Volume per atom and density of crystals that contain molybdenum

For 8 crystals that contain molybdenum, the table gives the volume per atom and density as calculated with MACE-MPA-0 in MACE. Unlike the other columns, the mean atomic mass is fixed by the chemical formula.

```
crystal     structure  volume per atom (Å³)  mean atomic mass (u)  density (g/cm³)
Cr2Mo2CN3       P-6m2                  9.31                  43.7              7.8
Ta5Mo3N8         Amm2                 10.72                  81.5             12.6
Ru3Mo           P-6m2                 14.34                  99.8             11.6
MoO3           P4/ncc                 14.62                  36.0              4.1
CoMo2        fluorite                 15.47                  83.6              9.0
TiMo3           Pm-3n                 15.86                  83.9              8.8
W2Mo            P-3m1                 15.93                 154.5             16.1
AgMo3      Cu3Au type                 15.94                  98.9             10.3
```

Crystals with a higher density mostly have a higher mean atomic mass as well. Compare Ta5Mo3N8 with TiMo3: the density is 12.6 g/cm³ and 8.8 g/cm³, so Ta5Mo3N8 has the higher density. The mean atomic mass of Ta5Mo3N8 (81.5 u) is nevertheless lower than that of TiMo3 (83.9 u). The lower density of TiMo3 comes from the room its atoms occupy (15.86 Å³ per atom, against 10.72 Å³ for Ta5Mo3N8). Its mean atomic mass is higher, but density is mean atomic mass divided by volume per atom, and here the volume ratio is the greater.